## Computed values of density of states near the Fermi level and maximum atomic spin moment for point defects in crystals that contain selenium

For 7 point defects in crystals that contain selenium, the density of states near the Fermi level and maximum atomic spin moment were calculated with PBE+D3(BJ), using VASP 6.6.1, and the results are collected in the following table.

| crystal | crystal structure | defect | DOS within 0.4 eV of the Fermi level (states/eV per atom) | max. spin moment of an atom (μB) |
|---|---|---|---|---|
| VMoSe2S2 | P3m1 | V vacancy, cell of 23 atoms | 0.29 | 0.22 |
| VMoSeS3 | P3m1 | Ga-doped, cell of 24 atoms | 0.36 | 0.55 |
| TaVSe4 | P-6m2 | Se vacancy (next to 3 Ta), cell of 23 atoms | 0.42 | 0.89 |
| VWSe2S2 | P3m1 | 12.5% As | 0.43 | 0.74 |
| VPtTe2Se2 | Pm | N-doped, cell of 24 atoms | 0.50 | 1.02 |
| VSnSe4 | P2/m | Sn-on-V antisite, cell of 24 atoms | 0.52 | 1.27 |
| Nb3VTe4Se4 | P3m1 | 8.33% I | 0.68 | 0.82 |

Of the crystals listed, Nb3VTe4Se4 with 8.33% I has the highest density of states near the Fermi level (0.68 states/eV per atom), while the V vacancy in VMoSe2S2 has the lowest density of states near the Fermi level (0.29 states/eV per atom). On the whole, a larger maximum atomic spin moment is accompanied by a higher density of states near the Fermi level, though some exceptions occur. An exception to this is found in N-doped VPtTe2Se2 and Nb3VTe4Se4 with 8.33% I. The maximum atomic spin moment of N-doped VPtTe2Se2 is larger (1.02 μB against 0.82 μB), yet its density of states near the Fermi level is lower, at 0.50 states/eV per atom compared with 0.68 states/eV per atom. The table may be divided into the 3 crystals that contain sulfur and the others. The mean density of states near the Fermi level is 0.36 states/eV per atom in the first group and 0.53 states/eV per atom in the second.